# Volume per atom and density of crystals that contain tungsten

For 9 crystals that contain tungsten, we calculated the volume per atom and density with PBEsol+D3, using GPAW 26.7.0. The results are collected in the table below. The column with the mean atomic mass needs no calculation, since the formula fixes it.

| crystal | structure | volume per atom (Å³) | density (g/cm³) | mean atomic mass (u) |
|---|---|---|---|---|
| TaW | Cmmm | 16.1 | 18.8 | 182.39 |
| WMo | Cmmm | 15.1 | 15.3 | 139.90 |
| NbW | Cmmm | 15.9 | 14.4 | 138.37 |
| TiW | Cmmm | 15.2 | 12.7 | 115.85 |
| WSeS | P-3m1 | 18.1 | 9.0 | 98.29 |
| WC | WC type | 10.2 | 16.0 | 97.93 |
| Co3W | Cu3Au type | 11.0 | 13.6 | 90.16 |
| WSi2 | I4/mmm | 13.2 | 10.1 | 80.00 |
| WB2 | P6/mmm | 8.5 | 13.3 | 68.49 |

- The largest volume per atom belongs to WSeS, at 18.1 Å³. The smallest belongs to WB2, at 8.5 Å³.
- As a rule, the mean atomic mass tends to be higher where the volume per atom is larger.
- Compare WSeS and WMo: WSeS has a larger volume per atom, 18.1 Å³ against 15.1 Å³, and still its mean atomic mass of 98.29 u is lower than the 139.90 u of WMo.
- Comparing WSi2 with WC gives another case of this kind. The volume per atom is larger for WSi2, 13.2 Å³ against 10.2 Å³ for WC, but the mean atomic mass of WSi2, at 80.00 u, is lower than the 97.93 u found for WC.